## Table of crystals of space group P-3m1 with volume per atom and band gap

For 7 crystals of space group P-3m1 I ran rSCAN calculations in VASP. The table gives the resulting volume per atom and band gap. Unlike the other columns, the mean atomic mass needs no calculation. The formula gives it.

| crystal | volume per atom (Å³) | band gap (eV) | mean atomic mass (u) |
|---|---|---|---|
| NaLi2LaSb2 | 24.67 | 0.545 | 70 |
| IrMo | 15.10 | 0.000 | 144 |
| ScInCu2O4 | 13.23 | 1.079 | 44 |
| Sc2InN3 | 11.82 | 1.394 | 41 |
| MgAl2C2 | 11.29 | 2.102 | 20 |
| Nb2CN | 10.88 | 0.000 | 53 |
| MgB2C2 | 7.32 | 2.404 | 14 |

Crystals with a higher mean atomic mass mostly have a smaller band gap. One exception: NaLi2LaSb2 has a higher mean atomic mass than Nb2CN, 70 u against 53 u, but its band gap is larger, 0.545 eV against 0.000 eV.